## Results for point defects in crystals that contain strontium: distance to the site's neighbours and gap between filled and empty levels

I've put the distance to the site's neighbours and gap between filled and empty levels of 7 point defects in crystals that contain strontium into the table below. The figures come from r2SCAN+rVV10 calculations run in the unnamed code.

```
crystal,crystal structure,defect,mean distance to neighbours (Å),gap between filled and empty levels (eV)
SrCuAs,P6_3/mmc,"Pd-doped, cell of 24 atoms",2.51,0.00
SrHBr,P4/nmm,"Cl-doped, cell of 48 atoms",3.19,4.17
SrO2,Cmcm,6.25% Ba,2.63,2.94
BaSr2MgGe2O8,P-3m1,"N-doped, cell of 28 atoms",1.79,0.00
SrS3,Aea2,25% Lu,2.97,0.24
BaSrTi2O6,P4mm,"Pb-doped, cell of 40 atoms",2.79,2.25
Sr2NbAlO6,Fm-3m,"Cl-doped, cell of 40 atoms",2.25,0.00
```

Broadly, the larger the distance to the site's neighbours, the larger the gap between filled and empty levels, though the rule is not strict. The trend breaks down for SrS3 with 25% Lu and SrO2 with 6.25% Ba. Although SrS3 with 25% Lu has the larger distance to the site's neighbours of the two (2.97 Å and 2.63 Å), its gap between filled and empty levels is smaller than that of SrO2 with 6.25% Ba (0.24 eV and 2.94 eV).